**Calculated elastic constant C12, Debye temperature and shear modulus for crystals that contain silicon**

In this exercise we look at 9 crystals that contain silicon. Their elastic constant C12, Debye temperature and shear modulus were calculated with LDA, using VASP, and are listed in the table.

| crystal | C12 (GPa) | elastic Debye temperature (K) | shear modulus (GPa) |
|---|---|---|---|
| Sc3AlSi (Pm-3m) | 8.23 | 460 | 42.9 |
| Si5Sn (I-4m2) | 32.63 | 469 | 51.7 |
| SiGe (P-6m2) | 48.46 | 452 | 56.9 |
| RhSi (P2_13) | 199.70 | 483 | 97.7 |
| SnSiO4 (I4_1md) | 20.52 | 650 | 103.9 |
| RuSi (P2_13) | 188.49 | 516 | 110.6 |
| SiPbO3 (cubic perovskite) | 188.77 | 592 | 139.9 |
| SiC (wurtzite) | 113.66 | 1153 | 189.7 |
| SiC (P6_3mc) | 118.12 | 1158 | 191.5 |

For the shear modulus, the extremes are SiC (P6_3mc) at 191.5 GPa and Sc3AlSi at 42.9 GPa. In most cases, a crystal with a higher shear modulus also has a higher Debye temperature. The tendency does not hold for SiGe and Sc3AlSi: SiGe has the higher shear modulus, 56.9 GPa against 42.9 GPa, but a lower Debye temperature, 452 K against 460 K.